**Calculated minimum direct gap, formation energy and volume per atom of crystals that contain rubidium**

All of the numbers in the following table come from calculations with r2SCAN, run in the unnamed plane-wave code. They give the minimum direct gap, formation energy and volume per atom of 17 crystals that contain rubidium.

| crystal | minimum direct gap (eV) | formation energy (eV/atom) | volume per atom (Å³) |
|---|---|---|---|
| RbPH2O4 (I-42d) | 6.23 | -1.95 | 13.000 |
| RbSrCO3F (P-6m2) | 4.77 | -2.62 | 16.604 |
| CsRbPb2Cl6 (Pmn2_1) | 3.89 | -1.77 | 32.556 |
| RbLiTa2O6 (R32) | 2.80 | -2.79 | 12.474 |
| Rb2PbO3 (Cmcm) | 1.84 | -1.35 | 20.430 |
| RbBiTe2 (P6_3/mmc) | 1.62 | -0.73 | 39.202 |
| Rb3W2Cl9 (P6_3/mmc) | 1.39 | -1.58 | 27.541 |
| Rb2CuAuO2 (C2/m) | 1.33 | -0.98 | 25.494 |
| Rb4Ni3Pd3S8 (C2) | 1.24 | -0.89 | 23.738 |
| Rb2PtC2 (P-3m1) | 1.23 | -0.21 | 26.276 |
| RbCa2AsSe (I-4m2) | 1.16 | -1.25 | 40.601 |
| RbGaSbH (P3m1) | 1.04 | -0.43 | 26.363 |
| Rb4CdAsP (R3m) | 1.03 | -0.49 | 41.883 |
| RbSr2AsBr2 (P-6m2) | 0.86 | -1.85 | 35.548 |
| Rb3Bi (Fm-3m) | 0.68 | -0.47 | 45.567 |
| Rb2As3 (Fmmm) | 0.66 | -0.56 | 35.788 |
| CsRb4Ca2As3 (I4/mmm) | 0.34 | -0.73 | 36.694 |

There is a clear inverse trend between the formation energy and the minimum direct gap. On the whole, the crystals with a higher formation energy show a smaller minimum direct gap. Not every pair follows the trend, however. RbBiTe2 has a higher formation energy than RbSr2AsBr2, with -0.73 eV/atom compared with -1.85 eV/atom, but its minimum direct gap of 1.62 eV is larger than the 0.86 eV of RbSr2AsBr2. We see the same kind of exception when we compare Rb2PtC2 with CsRb4Ca2As3. The formation energy of Rb2PtC2 is higher, -0.21 eV/atom rather than -0.73 eV/atom, but its minimum direct gap is larger, with 1.23 eV for Rb2PtC2 and 0.34 eV for CsRb4Ca2As3. Among the crystals listed, 5 contain oxygen. Their formation energy averages -1.94 eV/atom, compared with -0.91 eV/atom for the others.

It is worth remembering that such calculations say nothing about whether each of these crystals can be produced, and a few of them exist only on paper.